Table entries give the longitudinal speed of sound, effective hole mass and effective electron mass for 11 crystals that contain nitrogen. These values come from HSE06 calculations carried out in the unnamed plane-wave code.

| crystal | structure | longitudinal speed of sound (km/s) | hole mass (mₑ) | electron mass (mₑ) |
|---|---|---|---|---|
| Al4GaN5 | R-3m | 10.785 | 1.0 | 0.41 |
| Sc4GaN5 | R-3m | 9.147 | 0.6 | 0.34 |
| Si2Ge3SnN8 | Pm | 8.023 | 1.4 | 0.33 |
| MgWN2 | P6_3/mmc | 7.538 | 0.4 | 0.42 |
| PNO | I2_12_12_1 | 7.077 | 2.1 | 0.78 |
| TiGeN2O | Cc | 6.685 | 1.9 | 1.97 |
| ZnWN2 | P6_3/mmc | 6.372 | 0.6 | 0.44 |
| ZrCdN2 | P3m1 | 6.169 | 0.5 | 0.29 |
| AsNO | I2_12_12_1 | 4.778 | 2.3 | 0.49 |
| Au3N | ReO3 type | 3.367 | 0.2 | 0.34 |
| SbNO | I2_12_12_1 | 3.253 | 3.6 | 0.46 |

The effective electron mass does not follow the longitudinal speed of sound in any evident way. The longitudinal speed of sound ranges from 3.253 km/s for SbNO to 10.785 km/s for Al4GaN5.